Project table of crystals that contain antimony with bulk modulus, shear modulus and formation energy

This table holds the bulk modulus, shear modulus and formation energy for 6 crystals that contain antimony. None of it is measured: the numbers were computed with MACE-MPA-0+D3(BJ), using MACE 0.3.16.

```
crystal      structure  bulk modulus (GPa)  shear modulus (GPa)  formation energy (eV/atom)
Bi3Sb5             R3m               30.16                11.10                      -0.002
BiSb3Te4Se2         Pm               33.76                17.81                      -0.241
GaInSb2          P-4m2               49.32                20.64                      -0.069
In4SbP3          P-43m               63.72                23.36                      -0.109
Hf2AlPt2Sb       I-42d              162.13                61.17                      -0.943
BaTaSbO6         F-43m              174.05               109.75                      -2.543
```

If you sort by bulk modulus, you will see the formation energy fall as the bulk modulus rises for most of the crystals, though not for every one. An exception to watch for is GaInSb2. Its bulk modulus of 49.32 GPa is above the 33.76 GPa of BiSb3Te4Se2, and still its formation energy (-0.069 eV/atom) is higher than that of BiSb3Te4Se2 (-0.241 eV/atom). The formation energy ranges from -2.543 eV/atom for BaTaSbO6 up to -0.002 eV/atom for Bi3Sb5. Calculations of this kind do not tell us whether all of these crystals can be made, and some of them exist only on paper.